**Crystals of three elements and their density and volume per atom**

The density and volume per atom of 11 crystals of three elements follow. They were calculated with CP2K 2026.2, using LDA. The mean atomic mass is taken directly from the formula.

| crystal | density (g/cm³) | volume per atom (Å³) | mean atomic mass (u) |
|---|---|---|---|
| Na4CuO3 (Cc) | 3.1 | 13.449 | 25 |
| MgZnTe2 (Cm) | 4.8 | 30.075 | 86 |
| Ni3Pb2O2 (R-3m) | 10.0 | 14.785 | 89 |
| ScVSi2 (Pmn2_1) | 4.3 | 14.655 | 38 |
| CdSeO3 (R-3c) | 5.7 | 13.922 | 48 |
| GeBi2I2 (R-3m) | 7.6 | 32.506 | 149 |
| MgZn2O3 (Cm) | 4.8 | 11.599 | 34 |
| MgPbSe2 (P-6m2) | 5.2 | 30.847 | 97 |
| AlBN2 (R-3m) | 4.1 | 6.604 | 16 |
| InAlN2 (Pmc2_1) | 5.6 | 12.490 | 42 |
| Fe2Te3Se (Pm) | 8.2 | 19.322 | 96 |

- Of all entries, GeBi2I2 has the largest volume per atom: 32.506 Å³. At the other end is AlBN2, with 6.604 Å³.
- There is a positive tendency. Where the volume per atom is larger, the mean atomic mass is mostly higher too.
- Compare Na4CuO3 and MgZn2O3. The volume per atom of Na4CuO3 is larger: 13.449 Å³ against 11.599 Å³. But its mean atomic mass is lower: 25 u against 34 u.